### Results for films with (110) faces that contain bismuth, ionisation energy, electron affinity and surface energy

Calculated ionisation energy, electron affinity and surface energy are given for 11 films with (110) faces that contain bismuth. The calculations were done with PBE in VASP.

| crystal | crystal structure | film | ionisation energy (eV) | electron affinity (eV) | surface energy (J/m²) |
|---|---|---|---|---|---|
| BiVO4(110) | I4_1/amd | 5.2 Å | 7.736 | 4.539 | 0.37 |
| TaBiO4(110) | I4_1/amd | 5.3 Å | 7.463 | 4.364 | 0.49 |
| CdBiS2Br(110) | C2/m | 7.8 Å | 6.189 | 4.187 | 0.22 |
| InBi(110) | zinc blende | 7.3 Å | 4.161 | 4.080 | 0.27 |
| LiBiI4(110) | Imma | 6.3 Å | 6.307 | 4.055 | 0.06 |
| GaBi(110) | zinc blende | 9.1 Å | 4.050 | 3.969 | 0.31 |
| Ga2BiSb(110) | I-42d | 4.5 Å | 4.589 | 3.827 | 0.30 |
| SrCa2BiP(110) | P4/mmm | 12.3 Å | 3.616 | 3.426 | 0.38 |
| CePdBi(110) | half-Heusler | 4.9 Å | 3.189 | 2.988 | 0.82 |
| AgBiO2(110) | Pmc2_1 | 10.6 Å | 4.307 | 2.724 | 0.17 |
| Ba2InBi(110) | Amm2 | 7.2 Å | 2.760 | 2.587 | 0.35 |

A tendency is seen between electron affinity and ionisation energy. Where the electron affinity is larger, the ionisation energy is mostly higher too. InBi(110) is an exception. Its electron affinity is larger than that of Ga2BiSb(110) (4.080 eV against 3.827 eV). Yet its ionisation energy, 4.161 eV, is lower than that of Ga2BiSb(110), 4.589 eV. InBi(110) and LiBiI4(110) have nearly the same electron affinity: 4.080 eV and 4.055 eV. Their ionisation energy differs clearly, 4.161 eV against 6.307 eV. At the top of the range in electron affinity stands BiVO4(110), with 4.539 eV. At the bottom stands Ba2InBi(110), with 2.587 eV.